Calculated band gaps for crystals that contain gallium

This table covers 12 crystals that contain gallium. It shows band gaps. These were computed with PBEsol, using GPAW 26.7.0. Before these calculations, the structures had been relaxed with PBE. The mean atomic mass does not depend on the method. It follows from the formula.

```
crystal	band gap (eV)	mean atomic mass (u)
Al2GaBN4 (Pm)	2.7	24
VGaO4 (Pmc2_1)	1.3	31
Sc2Al2GaInN6 (C2)	1.7	34
GaCuSn2O6 (R3)	0.0	47
Al2GaAs2P (Imm2)	1.4	51
GaIn3O6 (Cm)	0.9	51
Ga3AsP2 (P3m1)	0.9	58
GaInP2 (R3m)	0.5	62
GaAlAs2 (R3m)	0.6	62
Ga2SbAs (R3m)	0.0	84
GaMo6As (Pm-3)	0.0	90
Ga3Au3Sb2 (Pmm2)	0.0	130
```

Split the table in two. The 4 crystals that contain aluminium have a mean band gap of 1.6 eV. The rest have a mean of 0.5 eV. As a rule, a larger band gap comes with a lower mean atomic mass. The rule is not strict. GaAlAs2 and GaCuSn2O6 are one exception. The band gap of GaAlAs2 is larger (0.6 eV against 0.0 eV). But its mean atomic mass is higher (62 u against 47 u).

The band gaps here come from PBEsol. Such gaps are usually smaller than measured ones. A caveat: calculations of this kind cannot tell us if every crystal here can be made. Some are known only on paper.